### Crystals that contain boron: calculated mean nearest-neighbour distance and formation energy

For 9 crystals that contain boron I calculated the mean nearest-neighbour distance and formation energy with LDA, running the calculations in SIESTA 5.4.2. The results are in the table that follows.

| crystal | mean nearest-neighbour distance (Å) | formation energy (eV/atom) |
|---|---|---|
| AgPbB (P6_3/mmc) | 2.54 | 1.16 |
| TlBAsP (R3m) | 2.15 | 0.35 |
| AlBAs2 (Cm) | 2.14 | 0.11 |
| GaBSbP (P3m1) | 2.14 | −0.03 |
| FeCoB2 (I-4m2) | 1.93 | −0.51 |
| BaIr2B2 (I4/mmm) | 2.36 | −0.56 |
| B2PN (P3m1) | 1.68 | −0.58 |
| AlB4PN4 (R3m) | 1.62 | −1.15 |
| NaBO2 (I-42d) | 1.67 | −2.62 |

The highest formation energy in the table belongs to AgPbB, at 1.16 eV/atom, and the lowest to NaBO2, at −2.62 eV/atom. On the whole, the formation energy is higher where the mean nearest-neighbour distance is larger, though not in every case.

BaIr2B2 and AlBAs2 go against this: with 2.36 Å against 2.14 Å, BaIr2B2 has the larger mean nearest-neighbour distance, while its formation energy (−0.56 eV/atom) is lower than that of AlBAs2 (0.11 eV/atom). In mean nearest-neighbour distance, B2PN and NaBO2 are nearly twins (1.68 Å and 1.67 Å). In formation energy they are not, with −0.58 eV/atom for B2PN and −2.62 eV/atom for NaBO2.